## Films that contain germanium and their work function and density of states near the Fermi level

This table contains 8 films that contain germanium. Their work function and density of states near the Fermi level were computed with BLYP in SIESTA. The crystal structures had previously been relaxed with PBEsol.

```
crystal         crystal structure    film  work function (eV)  DOS within 0.2 eV of the Fermi level (states/eV per atom)
TiGe2(100)                   Fddd   3.7 Å                3.52                                                      0.655
Ni4SiGe(010)               Pmn2_1  15.0 Å                4.11                                                      0.571
Ti2Si3Ge(100)                  C2   8.4 Å                3.65                                                      0.485
NiGe(001)                    Pnma  11.5 Å                3.94                                                      0.475
SnGeSiC(11-20)                R3m   5.6 Å                4.38                                                      0.435
NiPdSiGe(100)              Pmn2_1   6.9 Å                4.10                                                      0.430
PdPtGe2(010)               Pmc2_1  18.4 Å                4.30                                                      0.420
BaGe2(110)               I4_1/amd   8.3 Å                2.49                                                      0.396
```

With 0.655 states/eV per atom, the density of states near the Fermi level of TiGe2(100) is the highest in the table. That of BaGe2(110), 0.396 states/eV per atom, is the lowest. The density of states near the Fermi level and the work function vary largely independently of each other in the table.